Below are the formation energy, minimum direct gap, density and volume per atom of 13 crystals of three elements, each obtained from a PW91 calculation in SIESTA 5.4.2.

```
crystal  structure  formation energy (eV/atom)  minimum direct gap (eV)  density (g/cm³)  volume per atom (Å³)
LiLuO2    I4_1/amd                       -3.02                      3.9             7.29                12.176
ZrSiO4       F-43m                       -2.95                      5.2             2.12                23.891
K5LiF6       P-3m1                       -2.88                      6.0             2.46                17.764
Rb2SnF6      P-3m1                       -2.84                      4.8             4.14                17.968
Ti3GeO8       Pmmm                       -2.76                      1.2             4.53                10.512
KTaO3         Cmcm                       -2.60                      4.1             4.38                20.338
HfSnO4        Pnc2                       -2.55                      2.5             7.97                12.543
Si2GeO6       C222                       -2.21                      4.2             2.78                14.902
GaCuO2    P6_3/mmc                       -1.33                      1.4             6.00                11.430
Al4As3P         Cm                       -0.59                      1.8             3.27                23.064
Al3As2N      I-4m2                       -0.59                      0.2             3.67                18.466
CuSbS2        Pnma                       -0.26                      0.9             4.77                21.700
HgPdP4          Pc                       -0.12                      0.4             6.26                19.053
```

In most cases, the formation energy is lower where the minimum direct gap is larger. Rb2SnF6 runs against this: its minimum direct gap is larger than that of LiLuO2 (4.8 eV against 3.9 eV), yet its formation energy is higher (-2.84 eV/atom against -3.02 eV/atom). Likewise, Si2GeO6 has a larger minimum direct gap than Ti3GeO8 (4.2 eV, 1.2 eV), and still its formation energy of -2.21 eV/atom is higher than the -2.76 eV/atom found for Ti3GeO8. Averaged over the 7 crystals that contain oxygen, the formation energy is -2.49 eV/atom. Averaged over the others, it is -1.21 eV/atom. Range of the formation energy: from -3.02 eV/atom for LiLuO2 to -0.12 eV/atom for HgPdP4.